Here we compare 8 crystals that contain bismuth by their net spin moment per atom and degree of spin polarisation near the Fermi level. The values are not measured but calculated, with WC in Quantum ESPRESSO 7.5. The calculations use structures that had previously been relaxed with PBEsol. The mean atomic mass follows from the formula of each crystal and is not among the calculated results.

```
crystal     structure  net moment per atom (μB)  mean atomic mass (u)  degree of spin polarisation (%)
V2RuBiO6           R3                      0.01                  50.8                              6.6
TiFe2BiO6          R3                      0.01                  46.5                             19.6
AlRuBi2O6        C2/m                      0.08                  64.2                             24.5
TiMn2BiO6          R3                      0.10                  46.3                            100.0
AlRuBi2O6         R-3                      0.10                  64.2                             92.9
MnAlBi2O6          R3                      0.40                  59.6                            100.0
InCo4Bi         P-6m2                      0.61                  93.3                             62.1
BaCaMn2Bi4       P4mm                      0.97                 140.4                             15.3
```

There is a tendency for mean atomic mass and net spin moment per atom to go together: a higher mean atomic mass generally comes with a larger net spin moment per atom. The tendency has exceptions. One is V2RuBiO6, which has a higher mean atomic mass than TiMn2BiO6 (50.8 u against 46.3 u) but a net spin moment per atom of 0.01 μB, smaller than the 0.10 μB of TiMn2BiO6. Dividing the table into the 3 crystals that contain ruthenium and those that do not gives mean net spin moment per atom values of 0.06 μB and 0.42 μB respectively.